### Calculated effective electron mass, effective hole mass and mean nearest-neighbour distance of sheets that contain sulfur

We calculated the effective electron mass, effective hole mass and mean nearest-neighbour distance of 11 sheets that contain sulfur with PBE+D3(BJ), using VASP. The values are collected below.

```
crystal             form  electron mass (mₑ)  hole mass (mₑ)  mean nearest-neighbour distance (Å)
In6TeSe4S   single layer               0.189            0.30                               2.6829
ZrHf2S6     single layer               0.436            0.26                               2.5422
HfS2            2 layers               0.427            0.26                               2.5385
InS         single layer               0.248            4.98                               2.5351
Pt2Sn2SeS7  single layer               0.591            0.60                               2.4563
WSeS            4 layers               0.544            0.64                               2.4538
W2MoSe3S3   single layer               0.468            0.50                               2.4489
PtSnSeS3        2 layers               0.722            0.77                               2.4456
W3Se2S4         2 layers               0.645            0.95                               2.4358
WMo2S6          2 layers               0.440            1.06                               2.4012
Pd3P2S8         3 layers               1.784            1.20                               2.1108
```

At the two ends of the effective electron mass range are Pd3P2S8, with 1.784 mₑ, and In6TeSe4S, with 0.189 mₑ. There is a general tendency for the mean nearest-neighbour distance to be smaller in crystals where the effective electron mass is larger. An exception appears with Pt2Sn2SeS7, whose effective electron mass of 0.591 mₑ exceeds that of WMo2S6 (0.440 mₑ). Its mean nearest-neighbour distance, 2.4563 Å, is nevertheless larger than that of WMo2S6, 2.4012 Å.